Here 11 films that contain barium are set out with their surface energy and mean nearest-neighbour distance. None of these figures is measured: each was computed with r2SCAN in VASP.

| crystal | crystal structure | film | surface energy (J/m²) | mean nearest-neighbour distance (Å) |
|---|---|---|---|---|
| CsBaI3(010) | Pnma | 7.9 Å | 0.2 | 3.46 |
| BaBr2(001) | Pnma | 9.9 Å | 0.2 | 3.22 |
| BaPt(11-20) | NiAs type | 12.5 Å | 0.7 | 2.92 |
| BaNa2S2(11-20) | P-3m1 | 6.8 Å | 0.6 | 2.82 |
| BaSnS2(010) | P2_1/c | 18.7 Å | 0.2 | 2.70 |
| BaTeS2(100) | P-42_1m | 10.8 Å | 0.4 | 2.63 |
| BaZrS3(100) | Pnma | 14.2 Å | 0.6 | 2.60 |
| BaRu2As2(101) | I4/mmm | 3.9 Å | 1.3 | 2.59 |
| BaCu2As2(101) | I4/mmm | 3.9 Å | 0.7 | 2.53 |
| BaIr2B2(101) | I4/mmm | 3.7 Å | 1.5 | 2.28 |
| BaMgC2O6(11-20) | R-3m | 5.0 Å | 0.9 | 1.49 |

A near match in mean nearest-neighbour distance between BaZrS3(100) and BaRu2As2(101) (2.60 Å against 2.59 Å) does not carry over to the surface energy, which is 0.6 J/m² for BaZrS3(100) and 1.3 J/m² for BaRu2As2(101). The mean nearest-neighbour distance and the surface energy broadly move in opposite directions: the crystals with a larger mean nearest-neighbour distance are, for the most part, those with a lower surface energy. Compare BaPt(11-20) with BaTeS2(100). The mean nearest-neighbour distance of BaPt(11-20) is larger (2.92 Å against 2.63 Å), while its surface energy is higher (0.7 J/m² against 0.4 J/m²).